## Maximum gap near the Fermi level, change in volume per atom and distance to the site's neighbours of point defects in crystals that contain zinc

Tabulated are calculated maximum gap near the Fermi level, change in volume per atom and distance to the site's neighbours (PBEsol, GPAW 26.7.0) for 14 point defects in crystals that contain zinc.

```
crystal,crystal structure,defect,max. gap near the Fermi level (eV),change in volume (%),mean distance to neighbours (Å)
Zn2CdSeS2,P3m1,"Li-doped, cell of 24 atoms",1.074,-2.94,2.416
ZnAl4SnO8,C2/m,12.5% N,1.747,-2.29,1.921
ZnTe,wurtzite,"As-doped, cell of 36 atoms",1.298,-1.50,2.398
ZnSe2,Pa-3,"Cl-doped, cell of 24 atoms",0.718,-0.26,2.650
ZnCdTe2,R3m,"Ag-doped, cell of 28 atoms",0.810,0.19,2.735
ZnO,zinc blende,6.25% H,1.254,0.30,2.002
Zn2SeS,P-4m2,6.25% Mn,1.241,0.44,2.419
ZnSe,P6_3mc,"Al-doped, cell of 36 atoms",1.086,1.25,2.430
ZnCdSe2,P3m1,5.56% Cl,0.601,1.36,2.680
Zn3Te2S,P3m1,16.7% Sb,0.536,1.53,2.572
KZnF3,cubic perovskite,12.5% Ga,3.047,1.56,2.013
MgZnO2,C2/m,"In-doped, cell of 36 atoms",1.863,3.35,2.192
Zn5Cd3S8,P3m1,12.5% Cl,0.388,3.75,2.582
Zn4TeSeS2,Pmm2,"25% Cl, −3% biaxial strain in the (010) plane",0.452,4.09,2.558
```

KZnF3 with 12.5% Ga has the largest maximum gap near the Fermi level (3.047 eV), Zn5Cd3S8 with 12.5% Cl the smallest (0.388 eV). A larger distance to the site's neighbours tends to go with a smaller maximum gap near the Fermi level.

Compared with Zn4TeSeS2 with 25% Cl, Ag-doped ZnCdTe2 has a larger distance to the site's neighbours, 2.735 Å against 2.558 Å, but a larger maximum gap near the Fermi level, 0.810 eV against 0.452 eV. For ZnO with 6.25% H and KZnF3 with 12.5% Ga, the distances to the site's neighbours are close (2.002 Å, 2.013 Å), the maximum gaps near the Fermi level distinctly apart (1.254 eV, 3.047 eV).